## Computed formation energy and mean nearest-neighbour distance across crystals that contain niobium

The table lists the formation energy and mean nearest-neighbour distance of 10 crystals that contain niobium, calculated with r2SCAN in VASP.

```
crystal     structure  formation energy (eV/atom)  mean nearest-neighbour distance (Å)
Rb2KNbO8        I-42m                     -1.5697                                 1.86
NbMoO4         Pmn2_1                     -2.4222                                 1.98
Ti2NbSiC4        P3m1                     -0.2256                                 1.99
TaNbVN3         P-6m2                     -1.3197                                 2.16
Ta2NbW2C5        C2/m                     -0.3425                                 2.18
HfNb5CN5         P3m1                     -1.2420                                 2.19
TaNb4VC2N4         Cm                     -0.9969                                 2.21
NbV8MoSi6       I-42m                     -0.5466                                 2.45
NbW2        CdI2 type                      0.4030                                 2.73
NbBiTe4        P2_1/m                     -0.2092                                 2.86
```

The formation energy ranges from -2.4222 eV/atom for NbMoO4 to 0.4030 eV/atom for NbW2. The formation energy and the mean nearest-neighbour distance mostly rise together across the table. The tendency fails for Ti2NbSiC4 and HfNb5CN5. Although Ti2NbSiC4 has the higher formation energy, -0.2256 eV/atom against -1.2420 eV/atom, its mean nearest-neighbour distance of 1.99 Å is smaller than the 2.19 Å of HfNb5CN5.